The values of mean nearest-neighbour distance, band gap and density in this table are calculated, not measured. They come from PBE+D3(BJ) runs in GPAW 26.7.0 for 8 crystals that contain beryllium. The mean atomic mass is not a calculated result. It follows from the formula. Band gaps calculated with PBE+D3(BJ) are usually smaller than measured ones.

```json
[
  {"crystal": "BeF2", "structure": "Ibam", "mean nearest-neighbour distance (Å)": 1.590, "band gap (eV)": 8.3, "density (g/cm³)": 2.26, "mean atomic mass (u)": 16},
  {"crystal": "BeSiN2", "structure": "P-6m2", "mean nearest-neighbour distance (Å)": 1.688, "band gap (eV)": 0.0, "density (g/cm³)": 2.86, "mean atomic mass (u)": 16},
  {"crystal": "Be4TeO7", "structure": "F-43m", "mean nearest-neighbour distance (Å)": 1.660, "band gap (eV)": 1.5, "density (g/cm³)": 4.13, "mean atomic mass (u)": 23},
  {"crystal": "ZnBeO2", "structure": "P3m1", "mean nearest-neighbour distance (Å)": 1.726, "band gap (eV)": 2.2, "density (g/cm³)": 4.72, "mean atomic mass (u)": 27},
  {"crystal": "BeCl2", "structure": "CdI2 type", "mean nearest-neighbour distance (Å)": 2.249, "band gap (eV)": 5.8, "density (g/cm³)": 2.58, "mean atomic mass (u)": 27},
  {"crystal": "BeCl2", "structure": "Ibam", "mean nearest-neighbour distance (Å)": 2.032, "band gap (eV)": 6.5, "density (g/cm³)": 2.01, "mean atomic mass (u)": 27},
  {"crystal": "BeCd2SeS2", "structure": "P3m1", "mean nearest-neighbour distance (Å)": 2.354, "band gap (eV)": 1.0, "density (g/cm³)": 4.72, "mean atomic mass (u)": 63},
  {"crystal": "Be2BiI", "structure": "P3m1", "mean nearest-neighbour distance (Å)": 2.462, "band gap (eV)": 0.0, "density (g/cm³)": 5.82, "mean atomic mass (u)": 88}
]
```

Be2BiI has the largest mean nearest-neighbour distance in the table, at 2.462 Å. BeF2 has the smallest, at 1.590 Å. Where the mean atomic mass is higher, the mean nearest-neighbour distance is mostly larger too. Compare Be4TeO7 with BeSiN2. The mean atomic mass of Be4TeO7 is higher, at 23 u versus 16 u. Its mean nearest-neighbour distance, at 1.660 Å versus 1.688 Å, is smaller all the same.